# Calculated density, volume per atom, formation energy and band gap of crystals that contain strontium

Calculations with LDA in SIESTA 5.4.2 gave the density, volume per atom, formation energy and band gap of 8 crystals that contain strontium, which are collected in this table.

```
crystal                     density (g/cm³)  volume per atom (Å³)  formation energy (eV/atom)  band gap (eV)
SrCu3AuSb2 (R3m)                       8.97                 19.01                      -0.221           0.00
SrCu2Ge2 (I4/mmm)                      6.85                 17.46                      -0.417           0.00
SrGe2 (CdI2 type)                      5.33                 24.20                      -0.628           0.00
SrGeSe3 (cubic perovskite)             5.18                 25.44                      -0.756           0.00
SrZrO2 (R3m)                           4.82                 18.15                      -2.794           0.20
SrCl2 (fluorite)                       3.38                 25.99                      -3.031           5.42
Sr2ZrSnO6 (I4/m)                       6.06                 13.19                      -3.311           4.01
SrZrO3 (P4/mbm)                        5.60                 13.45                      -3.802           3.17
```

Averaged over the 3 crystals that contain germanium, the band gap was 0.00 eV. For the rest it was 2.56 eV. Where the band gap was larger, the formation energy was usually lower. The tendency did not hold for SrCl2 and SrZrO3. SrCl2 had a band gap of 5.42 eV and a formation energy of -3.031 eV/atom, while SrZrO3 had 3.17 eV and -3.802 eV/atom, so the larger band gap came with the higher formation energy. LDA usually gives volumes slightly smaller than measured, and so densities slightly too high.